The table lists the minimum direct gap and interlayer binding energy of 12 sheets that contain selenium, calculated with PBE+D3(BJ) in Quantum ESPRESSO.

| crystal | form | minimum direct gap (eV) | binding energy of the two layers (J/m²) |
|---|---|---|---|
| In2TeSe | parallel, Se over a hollow | 0.895 | 0.3078 |
| SnSe2 | parallel, Se over Se | 1.013 | 0.2087 |
| BiSbTe2Se | turned 180°, Te over Sb | 0.564 | 0.4216 |
| Ga2SeS | parallel, S over Se | 1.878 | 0.1978 |
| GaInSeS | turned 180°, Se over S | 1.180 | 0.1971 |
| InSe | turned 180°, Se over Se | 1.252 | 0.1883 |
| GaInTeSe | parallel, Se over Ga | 1.121 | 0.3094 |
| GaInSe2 | turned 180°, Se over Se | 1.243 | 0.1980 |
| Al2SeS | parallel, Se over a hollow | 2.529 | 0.2757 |
| Bi2TeSe2 | turned 180°, Se over Bi | 0.798 | 0.3817 |
| Bi2Te2Se | turned 180°, Te over Bi | 0.648 | 0.4043 |
| SnSeS | turned 180°, Se over Sn | 1.083 | 0.3213 |

- The largest minimum direct gap in the table belongs to Al2SeS (2.529 eV), the smallest to BiSbTe2Se (0.564 eV).
- Most crystals with a larger minimum direct gap show a lower interlayer binding energy, although the pattern is not strict.
- Al2SeS has a larger minimum direct gap than GaInSeS (2.529 eV against 1.180 eV), yet its interlayer binding energy is higher: 0.2757 J/m² against 0.1971 J/m².
- Averaged over the 4 crystals that contain sulfur, the minimum direct gap is 1.667 eV, compared with 0.942 eV for the rest.